# Crystals of two elements: calculated minimum direct gaps

This table holds calculated values, not measured ones: the minimum direct gaps of 9 crystals of two elements, obtained with TASK in GPAW 26.7.0. Before these calculations, I relaxed the crystal structures with r2SCAN+rVV10. The column for mean atomic mass needs no calculation. It follows from the formula of each crystal.

\begin{tabular}{lrr}
\hline
crystal & mean atomic mass (u) & minimum direct gap (eV) \\
\hline
PbSe (P4/nmm) & 143.1 & 1.382 \\
WSe2 (P6\_3/mmc) & 113.9 & 1.701 \\
PbO (zinc blende) & 111.6 & 1.588 \\
PbO (wurtzite) & 111.6 & 2.840 \\
PbO (P4/nmm) & 111.6 & 3.513 \\
SnSe (Pnma) & 98.8 & 1.768 \\
GeSe (Pnma) & 75.8 & 1.432 \\
GeC (P6\_3/mmc) & 42.3 & 1.085 \\
BN (P6\_3/mmc) & 12.4 & 6.262 \\
\hline
\end{tabular}

I find the largest minimum direct gap for BN, 6.262 eV, and the smallest for GeC, 1.085 eV. Knowing the mean atomic mass of a crystal in this table tells me little about its minimum direct gap. If I take the 4 crystals that contain selenium, their minimum direct gaps average 1.571 eV. For the rest of the table the average is 3.058 eV.